Minimum direct gap and minimum optical phonon frequency across a set of crystals that contain hafnium

Below are the minimum direct gap and minimum optical phonon frequency of 15 crystals that contain hafnium. All values come from calculations with GFN1-xTB in tblite.

| crystal | minimum direct gap (eV) | min. optical phonon at Γ (cm⁻¹) |
|---|---|---|
| HfTi3Se8 (Cm) | 0.22 | -58 |
| HfW3Se4S4 (P-6m2) | 0.58 | 13 |
| HfW3S8 (P-6m2) | 0.50 | 15 |
| HfSi5N8 (Pm) | 1.83 | 52 |
| HfSi4C5 (R3m) | 1.38 | 55 |
| HfSi4C5 (P3m1) | 1.36 | 55 |
| HfSi5Ge2C4 (Pmm2) | 0.24 | 56 |
| HfSi5C6 (Pm) | 1.38 | 86 |
| HfSi4C5 (Cm) | 1.33 | 93 |
| HfSi5N8 (I-4) | 2.09 | 102 |
| HfSi3C4 (Amm2) | 1.32 | 105 |
| HfSi4GeN8 (R3m) | 1.84 | 132 |
| HfSi4GeN8 (F-43m) | 1.80 | 134 |
| HfSi5N8 (R-3m) | 1.51 | 137 |
| HfSi5N8 (F-43m) | 2.35 | 148 |

- Of all entries, HfSi5N8 (F-43m) shows the highest minimum optical phonon frequency and HfTi3Se8 the lowest, with 148 cm⁻¹ and -58 cm⁻¹ respectively.
- In general, a larger minimum direct gap goes with a higher minimum optical phonon frequency in this table.
- Compare HfSi5N8 (Pm) and HfSi3C4. Although the minimum direct gap of HfSi5N8 (Pm) is larger (1.83 eV against 1.32 eV), its minimum optical phonon frequency (52 cm⁻¹) is lower than the 105 cm⁻¹ of HfSi3C4.
- Another exception is HfSi5N8 (I-4) compared with HfSi5N8 (R-3m). Although the minimum direct gap of HfSi5N8 (I-4) is larger (2.09 eV versus 1.51 eV), its minimum optical phonon frequency (102 cm⁻¹) is lower than that of HfSi5N8 (R-3m) (137 cm⁻¹).

As is customary, imaginary phonon frequencies are listed in this table as negative numbers. Any such value indicates that the structure is unstable in this form.